This table lists the maximum gap near the Fermi level and maximum atomic spin moment of 17 silver-doped crystals. All values were calculated with r2SCAN in VASP 6.6.1.

```
crystal,crystal structure,defect,max. gap near the Fermi level (eV),max. spin moment of an atom (μB)
ZnCdO2,R3m,"Ag-doped, cell of 28 atoms",0.209,0.27
CdSnO3,R32,"Ag-doped, cell of 30 atoms",0.216,0.40
ZnSnO3,R3c,"Ag-doped, cell of 40 atoms",0.881,0.42
Mg2Zn3O5,R-3m,"Ag-doped, cell of 40 atoms",1.161,0.36
MgZn5O6,Cm,"Ag-doped, cell of 36 atoms",1.183,0.28
MgZnO2,R3m,"Ag-doped, cell of 32 atoms",1.244,0.30
TiO2,I4_1/amd,"Ag-doped, cell of 30 atoms",1.271,0.34
Mg3Zn5O8,Cm,"Ag-doped, cell of 32 atoms",1.354,0.31
ZnGeN2,Pna2_1,"Ag-doped, cell of 32 atoms",1.574,0.27
Mg2ZnO3,P-3m1,"Ag-doped, cell of 24 atoms",1.791,0.46
ZnWO4,P2/c,"Ag-doped, cell of 24 atoms",1.874,0.49
RbCdF3,cubic perovskite,"Ag-doped, cell of 35 atoms",2.758,0.56
ZrO2,P2_1/c,"Ag-doped, cell of 24 atoms",3.024,0.30
MgS,P6_3mc,"Ag-doped, cell of 32 atoms",3.232,0.22
MgO,rock salt,"Ag-doped, cell of 32 atoms",3.552,0.43
SrCl2,fluorite,"Ag-doped, cell of 24 atoms",4.467,0.23
CaSO4,Cmcm,"Ag-doped, cell of 48 atoms",5.609,0.51
```

In this table the maximum atomic spin moment and the maximum gap near the Fermi level show no clear relation. Of the crystals in the table, 9 contain zinc. Their maximum gap near the Fermi level averages 1.252 eV, while the other crystals average 3.016 eV. Ag-doped CaSO4 has the largest maximum gap near the Fermi level in the table, at 5.609 eV. The smallest maximum gap near the Fermi level belongs to Ag-doped ZnCdO2, at 0.209 eV.